For 13 crystals that contain manganese, the net spin moment per atom and band gap on the k-point mesh were calculated with r2SCAN using VASP 6.6.1, and the results are collected in the table below. Prior to these calculations, all structures had been relaxed using PBE+U. Zero stands for any gap under 0.1 eV. Unlike the other columns, the mean atomic mass is taken from the formula rather than from the calculations.

```
crystal     structure  net moment per atom (μB)  gap on the k-point mesh (eV)  mean atomic mass (u)
KMnBe3F9        P-6c2                     0.357                          4.31                  20.9
Li2Ti2MnO7     P2_1/m                     0.250                          1.02                  23.0
CaMn6O8         Fm-3m                     1.733                          0.00                  33.2
KNaMn4O8         Pmmn                     1.000                          0.44                  29.3
LiVMnF6          P321                     0.333                          1.13                  25.2
Rb2KMn2F7      I4/mmm                     0.000                          3.36                  37.7
Sr3MnRuO6        R-3c                     0.273                          0.00                  46.8
V8Mn3NiO16         Cm                     0.106                          0.00                  31.7
Na6Mn2FeO6       C2/c                     0.000                          0.13                  26.6
Li2MnAlF7        Imma                     0.000                          3.73                  20.8
Ba2MnIn2O6     I4/mmm                     0.393                          0.00                  59.6
LiMnF3         P6_322                     0.000                          4.01                  23.8
Mn3NiAg4O8       C2/m                     0.812                          0.00                  48.9
```

Among the crystals that contain fluorine, 5 in all, the mean band gap on the k-point mesh comes to 3.31 eV, whereas the other entries give a mean of 0.20 eV. There is a general tendency for the mean atomic mass to be lower where the band gap on the k-point mesh is larger, although the pattern is not strict. An exception is Rb2KMn2F7 compared with Na6Mn2FeO6: although the band gap on the k-point mesh of Rb2KMn2F7 is larger (3.36 eV against 0.13 eV), its mean atomic mass is higher (37.7 u against 26.6 u).